Computed values for point defects in crystals that contain titanium: outward shift of the neighbours, defect formation energy and maximum shift of a host atom

Each row of the table is one of 17 point defects in crystals that contain titanium. The outward shift of the neighbours, defect formation energy and maximum shift of a host atom are given for each. The calculations used PBE and were run in the unnamed plane-wave code.

```
crystal,crystal structure,defect,mean outward shift of neighbours (Å),defect formation energy (eV),max. shift of a host atom (Å)
TiRuO4,P-42_1m,"Ti-on-Ru antisite, cell of 24 atoms",-0.018,-5.95,0.096
ZrTiPb2O6,Pmm2,"Zr-on-Pb antisite, cell of 30 atoms",-0.080,-2.01,1.056
TiNbO4,P-42_1m,"Ti-on-Nb antisite, cell of 24 atoms",-0.012,-1.57,0.082
Ti5Nb,P6/mmm,"Nb-on-Ti antisite (11-fold site), cell of 36 atoms",0.016,-0.11,0.059
TiCuW,P3m1,"W-on-Ti antisite, cell of 27 atoms",-0.005,-0.05,0.047
TiW7,P2/m,"Ti-on-W antisite (site 2 of 4), cell of 32 atoms",0.014,0.01,0.023
TiTa2NbC4,R3m,"Nb-on-Ta antisite (site 2 of 2), cell of 32 atoms",0.011,0.13,0.011
Ti2NbAlC2,P3m1,"Nb-on-Ti antisite (site 4 of 4), cell of 48 atoms",0.025,0.44,0.034
Ti3MoN2,Imm2,"Mo-on-Ti antisite (site 3 of 3), −3% biaxial strain in the (001) plane, cell of 30 atoms",0.042,1.70,0.111
Ti5TlSe8,C2/m,"Ti vacancy (site 3 of 3), cell of 27 atoms",-0.032,2.18,0.629
Ti3Ta3Si2C4,P3m1,"Ta vacancy (site 1 of 3), cell of 47 atoms",-0.001,2.56,0.154
ZrTi3N4,Cmmm,"N vacancy (next to 4 Ti and 2 Zr), cell of 31 atoms",0.067,2.65,0.099
ZrHfTiN3,Imm2,"N vacancy (site 1 of 3), cell of 29 atoms",0.063,3.00,0.102
ZrTiN2,R-3m,"Ti vacancy, cell of 31 atoms",0.096,3.48,0.109
Ti2VWO8,Cmm2,"O vacancy (site 1 of 4), cell of 23 atoms",0.315,4.76,0.395
La2Ti2O7,Cmc2_1,"La vacancy (7-fold site), cell of 43 atoms",0.157,12.50,0.483
TiO2,Pnnm,"Ti vacancy, +1.5% biaxial strain in the (100) plane, cell of 47 atoms",0.233,14.14,0.309
```

There is a trend here. As the defect formation energy goes up, the outward shift of the neighbours tends to go up too. Expect some exceptions. Here is a case that breaks the rule. The Ti vacancy in Ti5TlSe8 has a defect formation energy of 2.18 eV, the Nb-on-Ti antisite in Ti5Nb one of -0.11 eV. So the defect formation energy is higher for the Ti vacancy in Ti5TlSe8. Its outward shift of the neighbours is -0.032 Å, though, and that is smaller than 0.016 Å for the Nb-on-Ti antisite in Ti5Nb. Another exception is the Ta vacancy in Ti3Ta3Si2C4 compared with the Nb-on-Ti antisite in Ti2NbAlC2. The defect formation energy of the Ta vacancy in Ti3Ta3Si2C4 is higher (2.56 eV vs. 0.44 eV). Its outward shift of the neighbours, however, is smaller (-0.001 Å vs. 0.025 Å). The defect energies refer to exchange of atoms with the pure elements. The defects themselves are neutral.